Minimum direct gap, ionisation energy and electron affinity for a set of films with (110) faces

The table lists 8 films with (110) faces with their minimum direct gap, ionisation energy and electron affinity. We calculate all values with PBE+D4 in CP2K. The crystal structures come from an earlier relaxation with PBEsol.

```
crystal       crystal structure    film  minimum direct gap (eV)  ionisation energy (eV)  electron affinity (eV)
GaB2As3(110)             Cmc2_1   5.4 Å                    1.080                     5.1                     4.3
InP(110)            zinc blende  14.5 Å                    1.082                     5.3                     4.2
InAs(110)           zinc blende  10.8 Å                    0.672                     4.8                     4.2
AlSb(110)           zinc blende   4.4 Å                    1.605                     5.3                     3.8
GaP(110)            zinc blende   3.8 Å                    2.066                     5.6                     3.8
AlCuTe2(110)              I-42d   4.2 Å                    1.797                     5.4                     3.7
ZnCdTe2(110)              I-42d   8.9 Å                    1.716                     4.9                     3.2
NaCl(110)             rock salt   9.9 Å                    4.257                     6.2                     2.0
```

As a rule, a larger minimum direct gap comes with a higher ionisation energy. The rule is a tendency, not a law. InP(110) has a minimum direct gap of 1.082 eV and an ionisation energy of 5.3 eV. ZnCdTe2(110) has a larger minimum direct gap, 1.716 eV. Its ionisation energy, 4.9 eV, is nonetheless lower. This pair goes against the trend. At the top of the ionisation energy scale stands NaCl(110), with 6.2 eV. At the bottom stands InAs(110), with 4.8 eV.